# Computed density of states near the Fermi level and formation energy across crystals that contain silicon

This section collects density of states near the Fermi level and formation energy for 11 crystals that contain silicon. The values are results of PBEsol calculations carried out with VASP. Note on the table: the mean atomic mass follows from the formula and is not an output of the calculations.

```
crystal        structure  mean atomic mass (u)  DOS within 0.2 eV of the Fermi level (states/eV per atom)  formation energy (eV/atom)
HfTiSi             P-62m                 84.81                                                       0.52                       −0.81
HfCoSi      half-Heusler                 88.50                                                       1.45                       −0.63
CoSi                Pnma                 43.51                                                       0.56                       −0.62
Nb3PtSi4              Pm                 73.27                                                       0.48                       −0.50
TaW2Si6             C2/m                 79.68                                                       0.24                       −0.47
W2Si3Ge               Cm                 87.43                                                       0.11                       −0.33
TaSiAs            P3_212                 94.65                                                       0.44                       −0.32
TaW2Si3Ge3          I4mm                 94.53                                                       0.24                       −0.27
SrSi2Pb2           P-3m1                111.64                                                       0.26                       −0.02
SiSn                Ama2                 73.40                                                       0.10                        0.17
CuSi           CsCl type                 45.82                                                       0.39                        0.25
```

The density of states near the Fermi level and the formation energy tend to move in opposite directions: a higher density of states near the Fermi level usually comes with a lower formation energy. An exception is found in CuSi and W2Si3Ge. The density of states near the Fermi level is 0.39 states/eV per atom for CuSi and 0.11 states/eV per atom for W2Si3Ge, so CuSi has the higher density of states near the Fermi level, while its formation energy, 0.25 eV/atom, is higher than that of W2Si3Ge, −0.33 eV/atom. Of all entries, SiSn shows the lowest density of states near the Fermi level, 0.10 states/eV per atom, and HfCoSi the highest, 1.45 states/eV per atom. Averaged over the 3 crystals that contain tungsten, the density of states near the Fermi level is 0.20 states/eV per atom. For the remaining crystals the average is 0.53 states/eV per atom.